# Calculated density, mean nearest-neighbour distance and formation energy of crystals of three elements

Calculations with PET-OMat-S, carried out in UPET, provided the density, mean nearest-neighbour distance and formation energy of the 11 crystals of three elements given in the table. The mean atomic mass depends only on the chemical formula and is therefore not a result of the calculations.

| crystal | density (g/cm³) | mean nearest-neighbour distance (Å) | mean atomic mass (u) | formation energy (eV/atom) |
|---|---|---|---|---|
| TiVB2 (Amm2) | 5.078 | 2.0448 | 30 | -0.84 |
| ZrTi3N4 (C2/m) | 5.861 | 2.1176 | 36 | -1.75 |
| Zn5Se2S3 (Cm) | 4.486 | 2.3826 | 58 | -0.77 |
| Fe2Co4Ni (C2/m) | 8.677 | 2.4650 | 58 | 0.02 |
| Ti3MoSi4 (Pm) | 4.984 | 2.4794 | 44 | -0.65 |
| GaAlAs2 (C2) | 4.322 | 2.4835 | 62 | -0.41 |
| YAl3Ni2 (P6/mmm) | 4.998 | 2.5780 | 48 | -0.66 |
| Fe3Ni3Pt2 (P-4m2) | 12.123 | 2.5914 | 92 | -0.15 |
| Ta2WMo2 (Fmmm) | 14.601 | 2.7418 | 148 | -0.08 |
| SrVAs2 (I4/mmm) | 5.440 | 2.7495 | 72 | -0.68 |
| In5BiSb4 (Cm) | 5.661 | 2.8797 | 127 | -0.08 |

Where the formation energy is higher, the mean atomic mass is mostly higher too. This trend is not followed by Fe2Co4Ni and Fe3Ni3Pt2. For Fe2Co4Ni, the formation energy is 0.02 eV/atom and the mean atomic mass is 58 u, while for Fe3Ni3Pt2 they are -0.15 eV/atom and 92 u. Thus the formation energy of Fe2Co4Ni is higher, but its mean atomic mass is lower. With 0.02 eV/atom, Fe2Co4Ni has the highest formation energy of all crystals in the table, whereas the formation energy of ZrTi3N4 is lowest, at -1.75 eV/atom. Averaged over the 3 crystals that contain titanium, the formation energy is -1.08 eV/atom. For the other crystals, the average is -0.35 eV/atom.